The table lists 7 films that contain beryllium together with their band gap, electron affinity and ionisation energy, as calculated with PBEsol in GPAW 26.7.0. Before these calculations, we relaxed all structures with r2SCAN.

```
crystal           crystal structure    film  band gap (eV)  electron affinity (eV)  ionisation energy (eV)
BeSiAs2(110)                  I-42d  11.3 Å          0.489                    4.63                     5.1
ZnBeCdSe3(11-20)               P3m1   5.9 Å          2.059                    3.76                     5.8
BeF2(0001)                   P3_121   7.0 Å          6.996                    1.98                     9.0
Zn2BeTeS2(010)                 Imm2   5.9 Å          1.102                    3.83                     4.9
BeCd4Te3Se2(010)                 Cm   8.6 Å          1.615                    3.93                     5.5
Zn2BeS3(11-20)                 P3m1   5.5 Å          2.612                    3.64                     6.3
Zn2BeSe2S(11-20)               P3m1   9.5 Å          2.360                    3.42                     5.8
```

Where the electron affinity is larger, the band gap is usually smaller. BeCd4Te3Se2(010) and Zn2BeTeS2(010) go against this. The electron affinity of BeCd4Te3Se2(010) is larger (3.93 eV versus 3.83 eV), but its band gap, 1.615 eV, is larger than the 1.102 eV of Zn2BeTeS2(010). At the top end of the electron affinity column is BeSiAs2(110) (4.63 eV), and at the bottom end is BeF2(0001) (1.98 eV).